The table below lists the change in volume per atom, distance to the site's neighbours and substitution energy of 12 point defects in crystals that contain phosphorus. I calculated all values with PET-OMat-S in UPET 0.3.1.

```
crystal    crystal structure                                                                 defect  change in volume (%)  mean distance to neighbours (Å)  substitution energy (eV)
HfCu2P2                P-3m1                                             Sc-doped, cell of 30 atoms                 0.095                             2.68                      -0.5
SrCuP               P6_3/mmc                                              S-doped, cell of 24 atoms                 0.313                             2.51                      -0.5
GaIn2P3                I-4m2      Mg-doped, −1% biaxial strain in the (001) plane, cell of 30 atoms                 0.584                             2.53                       0.1
SrZn2P2                P-3m1                                             As-doped, cell of 30 atoms                 0.825                             2.57                       0.1
AlP                     Imm2    Te-doped, +0.8% biaxial strain in the (110) plane, cell of 32 atoms                 0.977                             2.68                       0.8
Al2AsP                    Cm  Zn-doped, −3.6% biaxial strain in the (11-20) plane, cell of 36 atoms                -0.039                             2.38                       0.9
MgCdSn2P4                I-4                                             Ag-doped, cell of 32 atoms                -0.594                             2.51                       0.9
AlGa2P3                 P3m1                                             Zn-doped, cell of 48 atoms                 0.006                             2.37                       1.1
Ti2AlPt2P                R3m                                             Au-doped, cell of 24 atoms                 0.940                             2.65                       1.6
GaP              zinc blende                                             Pd-doped, cell of 54 atoms                -0.057                             2.36                       1.6
Al7As5P2                 R3m                                             Ge-doped, cell of 42 atoms                 0.309                             2.46                       1.8
Al3PN2                  P3m1                                             Fe-doped, cell of 36 atoms                 0.061                             2.09                       2.6
```

No crystal in the table has a change in volume per atom above that of Te-doped AlP (0.977 %) or below that of Ag-doped MgCdSn2P4 (-0.594 %). I see a tendency for change in volume per atom and distance to the site's neighbours to go up together, with some exceptions. Compare Fe-doped Al3PN2 with Ag-doped MgCdSn2P4: with change in volume per atom values of 0.061 % and -0.594 %, the change in volume per atom of Fe-doped Al3PN2 is larger. Its distance to the site's neighbours, however, is smaller, at 2.09 Å against 2.51 Å. For the defect energies, the defects are neutral and any atom added or removed is exchanged with its pure element.